# Calculated minimum direct gap and mean nearest-neighbour distance of crystals of space group P-6m2

Below you will find 8 crystals of space group P-6m2. Their minimum direct gap and mean nearest-neighbour distance were computed with rVV10 in the unnamed plane-wave code. Keep in mind that not every crystal listed here has necessarily been made. Some are known only from calculations, and these calculations cannot show whether they can be made.

| crystal | minimum direct gap (eV) | mean nearest-neighbour distance (Å) |
|---|---|---|
| ScPbAsBr2 | 0.8 | 2.90 |
| AlB5N6 | 3.3 | 1.53 |
| ScPbPBr2 | 1.0 | 2.86 |
| WMoTe2Se2 | 0.7 | 2.67 |
| WMo3Te8 | 0.9 | 2.77 |
| WMoS4 | 1.4 | 2.44 |
| ZnSnTe2 | 0.6 | 2.79 |
| WMo3Se8 | 1.2 | 2.57 |

Crystals with a larger mean nearest-neighbour distance tend to have a smaller minimum direct gap, though not in every case. The tendency does not hold for ScPbPBr2 and WMoTe2Se2. The mean nearest-neighbour distance of ScPbPBr2 is 2.86 Å and that of WMoTe2Se2 is 2.67 Å, but the minimum direct gap of ScPbPBr2 (1.0 eV) is larger than that of WMoTe2Se2 (0.7 eV). The mean nearest-neighbour distance ranges from 1.53 Å for AlB5N6 up to 2.90 Å for ScPbAsBr2.